This page gives calculated Debye temperature and minimum optical phonon frequency for 10 crystals of space group P3m1. The calculations were done in UPET 0.3.1 at the PET-MAD-S 1.6 level.

\begin{tabular}{lrr}
\hline
crystal & elastic Debye temperature (K) & min. optical phonon at Γ (cm⁻¹) \\
\hline
SiSnPb & 179 & 23 \\
Ga6SbAs3N2 & 304 & 36 \\
Al3In3Sb4N2 & 234 & 25 \\
Al2In4PN5 & 420 & 46 \\
MgZrN2 & 560 & 153 \\
GePb3C2 & 207 & 33 \\
TiWN & 411 & 106 \\
CsRbHfF6 & 202 & 51 \\
LaScAlN3 & 548 & 106 \\
SiPbC2 & 470 & 53 \\
\hline
\end{tabular}

The minimum optical phonon frequency ranges from 23 cm⁻¹ for SiSnPb up to 153 cm⁻¹ for MgZrN2. There is a rough trend that the Debye temperature is higher where the minimum optical phonon frequency is higher. The trend breaks for CsRbHfF6 and Ga6SbAs3N2. CsRbHfF6 has a minimum optical phonon frequency of 51 cm⁻¹ and Ga6SbAs3N2 one of 36 cm⁻¹, yet the Debye temperature is 202 K for CsRbHfF6 and 304 K for Ga6SbAs3N2, so lower for CsRbHfF6.